## Comparison of Fermi velocity and density of states near the Fermi level across crystals of three elements

The table lists the Fermi velocity and density of states near the Fermi level of 8 crystals of three elements, calculated with LDA (VWN) in FLEUR. Prior to the calculations, each structure was relaxed using PBE.

```
crystal  structure  mean Fermi velocity (×10⁵ m/s)  DOS within 0.2 eV of the Fermi level (states/eV per atom)
ZrWN2        P-3m1                            3.78                                                      0.295
TiTaC2        R-3m                            6.52                                                      0.308
CuInS2        C2/m                            4.09                                                      0.315
ZrVC2         R-3m                            3.91                                                      0.458
CrWN2         P3m1                            2.58                                                      0.505
LuYIn2     Heusler                            4.44                                                      0.623
MnCd2Rh    Heusler                            4.35                                                      0.659
Co2CuPd       P4mm                            3.17                                                      0.931
```

At the two ends of the range in density of states near the Fermi level stand Co2CuPd, with 0.931 states/eV per atom, and ZrWN2, with 0.295 states/eV per atom. Sorting by Fermi velocity gives no consistent order in density of states near the Fermi level.